**Distance to the site's neighbours and change in volume per atom of point defects in crystals that contain tungsten**

Below are 8 point defects in crystals that contain tungsten. For each, the table gives distance to the site's neighbours and change in volume per atom, calculated with SevenNet-l3i5+D3(BJ) in SevenNet 0.13.0.

| crystal | crystal structure | defect | mean distance to neighbours (Å) | change in volume (%) |
|---|---|---|---|---|
| WS2 | P6_3/mmc | I-doped, cell of 24 atoms | 2.7069 | 3.0 |
| WMoTeSe3 | P-3m1 | 25% In | 2.8742 | 2.5 |
| WSe2 | P6_3/mmc | Mg-doped, cell of 24 atoms | 2.5899 | 1.6 |
| WTeSe | P3m1 | 25% Bi | 2.8550 | 1.2 |
| W4Te3Se5 | P3m1 | Sb-doped, cell of 36 atoms | 2.7481 | 0.0 |
| WSeS | P3m1 | 25% As | 2.5414 | -0.7 |
| WMo3S8 | Imm2 | Cr-doped, cell of 24 atoms | 2.3322 | -1.0 |
| WMoSe2S2 | P3m1 | P-doped, cell of 24 atoms | 2.4197 | -1.1 |

Of all the crystals here, WMoTeSe3 with 25% In has the largest distance to the site's neighbours. Its value is 2.8742 Å. The smallest distance to the site's neighbours is that of Cr-doped WMo3S8, 2.3322 Å. There is a tendency here. Crystals with a larger change in volume per atom mostly show a larger distance to the site's neighbours too. Take I-doped WS2 and WTeSe with 25% Bi. I-doped WS2 has the larger change in volume per atom, 3.0 % against 1.2 %. But its distance to the site's neighbours is smaller, 2.7069 Å against 2.8550 Å. The 3 crystals that contain tellurium have a mean distance to the site's neighbours of 2.8258 Å. The others average 2.5180 Å.